This table collects distance to the site's neighbours and substitution energy for 9 point defects in crystals that contain indium, all obtained from PBEsol calculations in Quantum ESPRESSO 7.5.

| crystal | crystal structure | defect | mean distance to neighbours (Å) | substitution energy (eV) |
|---|---|---|---|---|
| ScInN2 | P2/m | O-doped, cell of 24 atoms | 2.319 | -2.021 |
| InRu | CsCl type | Ti-doped, cell of 32 atoms | 2.705 | -1.901 |
| AlGaIn2N4 | I-4 | Si-doped, cell of 32 atoms | 1.785 | -1.272 |
| GaIn2P3 | P3m1 | Mg-doped, cell of 24 atoms | 2.488 | 0.170 |
| Ti2InN | P6_3/mmc | Pb-doped, cell of 32 atoms | 3.010 | 0.652 |
| In5BP2N4 | P3m1 | Sn-doped, cell of 36 atoms | 2.121 | 0.659 |
| LiInAg2 | Heusler | Sn-doped, cell of 32 atoms | 2.891 | 1.000 |
| MgAlInO4 | R3m | Pb-doped, cell of 28 atoms | 2.182 | 6.823 |
| Al2GaInO6 | R3 | Pb-doped, cell of 40 atoms | 2.309 | 6.989 |

No clear relation between the substitution energy and the distance to the site's neighbours is apparent in these data. The 3 crystals that contain aluminium have a mean substitution energy of 4.180 eV. The others average -0.240 eV. The defects are neutral. Their energies are for atoms exchanged with the pure elements.